# Refractive index, minimum optical phonon frequency and lattice parameter a for a set of crystals of space group P6_3

All refractive index, minimum optical phonon frequency and lattice parameter a values in the following table come from PBEsol calculations in VASP. The table covers 9 crystals of space group P6_3.

```
crystal  long-wavelength refractive index  min. optical phonon at Γ (cm⁻¹)  a (Å)
KGaSnO4                             1.777                           -94.24  5.485
KGaGeO4                             1.705                           -71.90  5.273
KGaSiO4                             1.630                           -27.67  5.183
LiS3I                               2.274                            19.74  6.702
KAlSiO4                             1.574                            56.75  5.158
LaH3O3                              1.880                           110.10  6.436
LuH3O3                              1.880                           111.23  6.148
LiIO3                               2.020                           111.64  5.404
YH3O3                               1.864                           149.71  6.192
```

I see a tendency for lattice parameter a and refractive index to go up together, with some exceptions. Compare YH3O3 with LiIO3: with lattice parameter a values of 6.192 Å and 5.404 Å, the lattice parameter a of YH3O3 is larger. Its refractive index, however, is lower, at 1.864 against 2.020. I split the table into the 4 crystals that contain potassium and the remaining ones. Their mean refractive indices are 1.671 and 1.984. Negative numbers in the phonon table are how imaginary frequencies are written, and an imaginary frequency tells us that the structure is not stable in this form.